Calculations with PET-OMAD-S in UPET 0.3.1 provided the volume per atom and density of 8 crystals of four elements, which are listed in the table below. Unlike the other columns, the mean atomic mass is obtained from the formula rather than from the calculations.

```
crystal      structure  mean atomic mass (u)  volume per atom (Å³)  density (g/cm³)
Cs2Ni3P2I2        Fmm2                 84.18                28.399             4.92
Sc2GeTe2Se2       Pmm2                 82.24                25.512             5.35
Ba2CuClO2         R-3m                 67.61                24.489             4.58
KLaZr2O6        P4/mmm                 45.64                14.073             5.39
CoPtSiGe            Pm                 88.68                13.692            10.76
Al3Ga3AsN5          Cm                 36.26                12.514             4.81
ZrSi3Ge2N8          C2                 30.91                10.973             4.68
Si2As3PO14          P1                 26.79                10.525             4.23
```

- With 28.399 Å³, the volume per atom of Cs2Ni3P2I2 is the largest in the table. That of Si2As3PO14, 10.525 Å³, is the smallest.
- In general, a higher mean atomic mass goes with a larger volume per atom, although the trend is not strict.
- The comparison of CoPtSiGe with Sc2GeTe2Se2 departs from the trend: the mean atomic mass is 88.68 u for CoPtSiGe and 82.24 u for Sc2GeTe2Se2, but the volume per atom is 13.692 Å³ and 25.512 Å³, so CoPtSiGe has the smaller value.
- The 3 crystals that contain silicon have a mean volume per atom of 11.730 Å³, while the others average 20.997 Å³.